I ran WC calculations in SIESTA for 11 crystals of two elements, and the table below gives the minimum direct gap, density and volume per atom that came out of them. The mean atomic mass in the table is not a result of the calculations but follows directly from the formula.

```
crystal,mean atomic mass (u),minimum direct gap (eV),density (g/cm³),volume per atom (Å³)
Li3N (P6_3/mmc),8.7,2.22,1.64,8.80
MgO (P6_3/mmc),20.2,3.14,2.95,11.34
TiC (zinc blende),29.9,0.36,3.83,12.99
Li3Sb (P6_3/mmc),35.6,1.74,3.00,19.72
YF3 (Fm-3m),36.5,6.15,5.80,10.45
Ge3N4 (Fd-3m),39.1,1.87,6.36,10.22
GaN (NiAs type),41.9,1.37,7.03,9.89
Si7Ge9 (Pm),53.1,0.23,4.02,21.94
Si3As4 (P-43m),54.8,0.59,4.20,21.68
WO3 (P-42_1m),58.0,0.90,6.88,13.98
OsAs2 (Pnnm),113.4,0.86,10.93,17.22
```

The minimum direct gap tends to move opposite to the volume per atom, in the sense that crystals whose volume per atom is larger mostly have a smaller minimum direct gap. An example that does not follow the pattern is MgO, whose volume per atom of 11.34 Å³ exceeds the 9.89 Å³ of GaN, while the minimum direct gap of MgO (3.14 eV) is larger than that of GaN (1.37 eV). If you separate out the 3 crystals that contain nitrogen, their mean volume per atom is 9.64 Å³, against 16.16 Å³ for the remaining ones. Si7Ge9 comes out with the largest volume per atom in the table (21.94 Å³), and Li3N with the smallest volume per atom (8.80 Å³).